Calculated effective hole mass, effective electron mass and band gap of crystals of three elements

The following values of effective hole mass, effective electron mass and band gap for 6 crystals of three elements are calculated, not measured. The calculations used RPBE+D3 as implemented in VASP 6.6.1. The geometries come from an earlier relaxation with PBE+D3(BJ).

```
crystal   structure  hole mass (mₑ)  electron mass (mₑ)  band gap (eV)
Si2SeS3          Cm            1.58                0.86          2.364
Si2Se3S          Cm            1.37                0.67          1.796
MgSn3O4        Amm2            0.86                0.31          0.878
SiGe2P3          Cm            0.27                0.28          0.329
HgIBr         P-4m2            0.56                0.21          0.990
In2Cd2O5      P-3m1            1.69                0.17          0.529
```

There is a broad tendency for the band gap and the effective electron mass to rise together, with some exceptions. Compare HgIBr and MgSn3O4: the band gap is larger for HgIBr (0.990 eV as opposed to 0.878 eV), yet the effective electron mass of HgIBr is smaller, at 0.21 mₑ against 0.31 mₑ. The largest effective electron mass here belongs to Si2SeS3 (0.86 mₑ), and the smallest to In2Cd2O5 (0.17 mₑ).